### Crystals that contain scandium compared by band gaps

We calculated the band gaps of 9 crystals that contain scandium with WC, running the calculations in FLEUR. The table gathers the results. The structures used here were relaxed beforehand with r2SCAN, another method. The mean atomic mass was not calculated in the usual sense. You can get it from the formula alone.

| crystal | structure | mean atomic mass (u) | band gap (eV) |
|---|---|---|---|
| Sc2In | P6_3/mmc | 68 | 0.0 |
| Sc2InPd | F-43m | 78 | 0.0 |
| ScInTe2 | R-3m | 104 | 0.0 |
| Sc3GaN4 | R-3m | 33 | 0.5 |
| YSc4InN6 | C2/m | 39 | 0.7 |
| Sc3AlInN5 | Imm2 | 35 | 0.8 |
| ScAlIn2N4 | P2/m | 45 | 0.9 |
| ScAl2BiO6 | P4/mmm | 40 | 2.3 |
| MgSc4ZnO8 | F-43m | 28 | 3.5 |

As a rough rule, crystals with a higher mean atomic mass tend to have a smaller band gap. ScAlIn2N4 and Sc3GaN4 run against this tendency. ScAlIn2N4 has the higher mean atomic mass of the two (45 u and 33 u), while its band gap is larger (0.9 eV and 0.5 eV). Group the crystals by whether they contain indium. The 6 that do have a mean band gap of 0.4 eV, the others one of 2.1 eV.